**Computed band gap and electron affinity of films that contain arsenic**

The table lists band gap and electron affinity for 16 films that contain arsenic. All values were calculated with MS2 in GPAW. These calculations start from structures already relaxed with PBEsol.

| crystal | crystal structure | film | band gap (eV) | electron affinity (eV) |
|---|---|---|---|---|
| Cd2AsI(11-20) | R3m | 4.5 Å | 2.366 | 3.274 |
| GaAlAs2(010) | Cm | 4.0 Å | 1.940 | 3.703 |
| AlGaAsP(010) | Pmc2_1 | 6.8 Å | 1.444 | 3.970 |
| Ga2AsP(110) | – | 8 Å, P at the surface | 1.294 | 4.140 |
| AlGaInAs3(11-20) | P3m1 | 8.2 Å | 1.257 | 4.039 |
| Ga3SbAsP(11-20) | P3m1 | 8.1 Å | 0.973 | 4.078 |
| GaAs(110) | zinc blende | 10.0 Å | 0.857 | 4.256 |
| K4ZnAsP(11-20) | R3m | 11.3 Å | 0.813 | 1.989 |
| InAs(110) | zinc blende | 12.9 Å | 0.805 | 4.207 |
| Ga3As2N(11-20) | P3m1 | 5.6 Å | 0.781 | 4.443 |
| In2SbAs(110) | – | 9 Å, Sb at the surface | 0.697 | 3.876 |
| AlGa2As2N(100) | I-4m2 | 3.7 Å | 0.630 | 4.355 |
| Ga2SbAs(110) | – | 8 Å, Sb at the surface | 0.549 | 4.008 |
| GaIn3As2P2(010) | Cm | 6.2 Å | 0.543 | 4.699 |
| Ga3AsP2(100) | I-4m2 | 5.8 Å | 0.363 | 5.015 |
| In3SbAs2(11-20) | P3m1 | 6.6 Å | 0.333 | 4.582 |

Crystals with a larger electron affinity mostly have a smaller band gap. The tendency does not hold for Ga2AsP(110) and In2SbAs(110). Ga2AsP(110) has a larger electron affinity (4.140 eV vs. 3.876 eV). Its band gap is nonetheless larger (1.294 eV vs. 0.697 eV). For the 11 crystals that contain gallium, the mean electron affinity is 4.246 eV. For the rest it is 3.586 eV.